# Films with (110) faces: work function, density of states near the Fermi level and maximum atomic spin moment

For 6 films with (110) faces I calculated the work function, density of states near the Fermi level and maximum atomic spin moment with r2SCAN+rVV10, using VASP 6.6.1, and collected the results in the table below. The crystal structures were relaxed beforehand with PBE, not with the method used for these values.

| crystal | crystal structure | film | work function (eV) | DOS within 0.2 eV of the Fermi level (states/eV per atom) | max. spin moment of an atom (μB) |
|---|---|---|---|---|---|
| MnPtSb(110) | – | 11 Å, Mn at the surface | 4.7 | 0.42 | 4.225 |
| Mn3Pt5Re2Sb5(110) | – | 11 Å, Re at the surface | 4.9 | 0.49 | 4.221 |
| MnNi2Si(110) | – | 8 Å, Mn at the surface | 4.7 | 0.59 | 4.089 |
| MnFeNi4Si2(110) | – | 8 Å, Fe at the surface | 4.8 | 0.64 | 3.669 |
| HfCoSi(110) | – | 8 Å, Co at the surface | 3.8 | 0.67 | 0.002 |
| Fe3Co(110) | Fm-3m | 6.0 Å | 4.9 | 0.71 | 2.991 |

As a rough rule, crystals with a larger maximum atomic spin moment here tend to have a lower density of states near the Fermi level, though not in every case. Compare Fe3Co(110) with HfCoSi(110). Although Fe3Co(110) has the larger maximum atomic spin moment, 2.991 μB against 0.002 μB, its density of states near the Fermi level of 0.71 states/eV per atom is higher than that of HfCoSi(110), 0.67 states/eV per atom. In this set, MnPtSb(110) has the largest maximum atomic spin moment, 4.225 μB, and HfCoSi(110) the smallest, 0.002 μB.